Data: band gap and volume per atom of crystals that contain rubidium

Below are band gap and volume per atom for 12 crystals that contain rubidium. The values were computed with LAK, using VASP 6.6.1.

```
crystal      structure  band gap (eV)  volume per atom (Å³)
RbMnBi          P4/nmm           0.55                  35.7
CsRbPtI6         F-43m           0.72                  42.5
RbLiSO            P3m1           0.97                  22.8
Rb2O      antifluorite           1.65                  26.1
Rb2SnBr6         Fm-3m           1.80                  34.1
Rb2Se     antifluorite           2.10                  43.7
Rb2Te     antifluorite           2.13                  52.6
Rb2S      antifluorite           2.26                  39.1
Rb2HgF4         I4/mmm           2.38                  20.8
Rb2NiF6          Fm-3m           2.70                  16.1
RbLaS2            R-3m           3.12                  31.4
RbKBr2          P4/mmm           4.86                  38.2
```

Band gap and volume per atom show no clear relation in this table. Band gap shows no steady trend down the group in the series Rb2O 1.65 eV, Rb2S 2.26 eV, Rb2Se 2.10 eV, Rb2Te 2.13 eV. The largest band gap belongs to RbKBr2, at 4.86 eV. The smallest belongs to RbMnBi, at 0.55 eV.